The c-axis product of resistivity and mean free path and lattice parameter a of crystals of space group I-4m2, calculated

Listed below are 10 crystals of space group I-4m2 with their c-axis product of resistivity and mean free path and lattice parameter a. All values were calculated with PBEsol, using VASP.

```
crystal,c-axis product of resistivity and mean free path (×10⁻¹⁶ Ω m²),a (Å)
Ta2Mo2CN,11.5,4.3365
SrZnCuGe2,21.8,4.2259
InCuAg2,8.5,4.0530
HfPdRuSi2,8.8,3.9007
Cu2AgPt,9.1,3.7595
AlCoNiRu,9.7,3.6094
CoNi2Pd,7.2,3.5756
TaCoNiSi2,46.5,3.5524
CoNiCuMo,38.6,3.5421
FeCoNi2,6.5,3.5113
```

There is no clear relation between the c-axis product of resistivity and mean free path and the lattice parameter a in this table. The smallest c-axis product of resistivity and mean free path is that of FeCoNi2, 6.5 ×10⁻¹⁶ Ω m². The largest is that of TaCoNiSi2, 46.5 ×10⁻¹⁶ Ω m².

Some of these crystals exist only on paper. Calculations of this sort do not show whether they can all be made.